Table of Poisson's ratio, electronic permittivity and shear modulus for crystals that contain lithium

This entry holds the Poisson's ratio, electronic permittivity and shear modulus of 9 crystals that contain lithium, as calculated with PBEsol in VASP. The mean atomic mass column comes from the formulas, not from the calculations.

| crystal | Poisson's ratio | mean atomic mass (u) | electronic relative permittivity | shear modulus (GPa) |
|---|---|---|---|---|
| Li2HSeCl (Imma) | 0.387 | 26 | 3.02 | 3.52 |
| LiI (zinc blende) | 0.369 | 67 | 3.29 | 4.62 |
| CsLiO (Cmcm) | 0.400 | 52 | 3.08 | 4.68 |
| CsLiSe (P4/nmm) | 0.240 | 73 | 4.60 | 12.94 |
| Li4I3Cl (Pm-3m) | 0.233 | 55 | 3.99 | 15.77 |
| LiPF6 (R-3) | 0.141 | 19 | 1.92 | 19.11 |
| LiGaS2 (I-42d) | 0.303 | 35 | 5.02 | 21.48 |
| Li3NbO4 (I-42m) | 0.290 | 22 | 3.23 | 31.50 |
| LiAlO2 (R-3m) | 0.205 | 16 | 3.11 | 109.46 |

The highest shear modulus in the table belongs to LiAlO2 (109.46 GPa), the lowest to Li2HSeCl (3.52 GPa). Crystals with a higher shear modulus tend to have a lower Poisson's ratio, though not in every case.

LiGaS2 and CsLiSe go against this tendency. LiGaS2 has the higher shear modulus (21.48 GPa against 12.94 GPa), yet its Poisson's ratio is higher (0.303 against 0.240). The 3 crystals that contain oxygen have a mean shear modulus of 48.55 GPa, the others one of 12.91 GPa.